For 8 crystals of two elements, the elastic constant C13, volume per atom and Poisson's ratio were calculated with PET-OMat-S, using UPET, and are collected in the table that follows.

```
crystal	structure	C13 (GPa)	volume per atom (Å³)	Poisson's ratio
VCu8	I4/mmm	128.69	12.16	0.36
Co3Pd2	P-3m1	113.26	12.82	0.35
TiCu3	Fm-3m	131.84	12.96	0.38
CuAg	P3m1	76.22	14.99	0.37
MnAl2	P4/mmm	35.59	16.01	0.21
Nb5W2	I4/mmm	153.53	17.60	0.43
Ta2Cu	P4/mmm	136.61	18.05	0.39
Si3P4	P6_3/m	49.41	21.78	0.32
```

Among these crystals, Nb5W2 has the highest Poisson's ratio and MnAl2 the lowest. On the whole, crystals with a higher Poisson's ratio also have a higher elastic constant C13. The tendency does not hold in every case. Compare CuAg and VCu8: the former has the higher Poisson's ratio (0.37 against 0.36), but its elastic constant C13 is lower (76.22 GPa against 128.69 GPa).